For 20 films that contain aluminium, the electron affinity, minimum direct gap and ionisation energy were calculated with r2SCAN, using VASP, and are listed below. All calculations start from structures relaxed earlier with PBEsol.

```
crystal            crystal structure                     film  electron affinity (eV)  minimum direct gap (eV)  ionisation energy (eV)
InAlN2(010)                        –  12 Å, In at the surface                    3.96                      1.5                     5.3
Al5InN6(010)                    C2/m                   13.3 Å                    3.84                      0.7                     4.5
Al4InAs2P3(100)                 Imm2                    4.0 Å                    3.67                      2.3                     5.8
AlInO3(11-20)                    R3m                    9.7 Å                    4.02                      1.9                     5.9
AlGa4As5(100)                    I-4                    9.0 Å                    4.04                      1.2                     5.1
AlBSbAs(11-20)                   R3m                    3.8 Å                    3.97                      1.6                     5.5
YAl2InN4(010)                      –   12 Å, Y at the surface                    1.87                      1.2                     3.0
Al2AsP(110)                        –    8 Å, P at the surface                    4.28                      2.0                     5.8
Li2AlGaO4(010)                  C2/m                    7.1 Å                    2.88                      3.2                     6.1
Al3In2P5(11-20)                  R3m                    8.0 Å                    4.14                      1.9                     5.8
Al2BiAs(11-20)                   R3m                    8.5 Å                    4.00                      1.3                     4.9
Al4SbAs2P(11-20)                 R3m                    4.1 Å                    3.68                      2.2                     5.8
AlGa3As2P2(11-20)                R3m                    9.8 Å                    4.37                      1.6                     5.5
AlBAs2(11-20)                    R3m                    5.5 Å                    3.84                      0.7                     4.4
AlGa4P5(11-20)                   R3m                    7.7 Å                    4.20                      1.9                     5.7
LaAlH6(11-20)                   R-3m                   16.1 Å                    2.96                      3.2                     5.6
Al5AsP2N2(11-20)                 R3m                    5.4 Å                    4.52                      0.8                     5.4
SrAl2Si2(11-20)                P-3m1                    8.4 Å                    3.14                      1.0                     3.8
Al2O3(0001)                   P3_121                    5.5 Å                    3.03                      4.3                     7.2
Y2ScAlO6(11-20)                P-6m2                    3.5 Å                    2.03                      4.2                     6.1
```

The ionisation energy is highest for Al2O3(0001), at 7.2 eV, and lowest for YAl2InN4(010), at 3.0 eV. Ordering the crystals by ionisation energy shows that the minimum direct gap is generally larger where the ionisation energy is higher. Compared with LaAlH6(11-20), AlInO3(11-20) has a higher ionisation energy (5.9 eV against 5.6 eV) but a minimum direct gap that is smaller (1.9 eV against 3.2 eV). This pair runs against the tendency. A mean ionisation energy of 6.3 eV is found for the 4 crystals that contain oxygen, compared with 5.1 eV for the rest.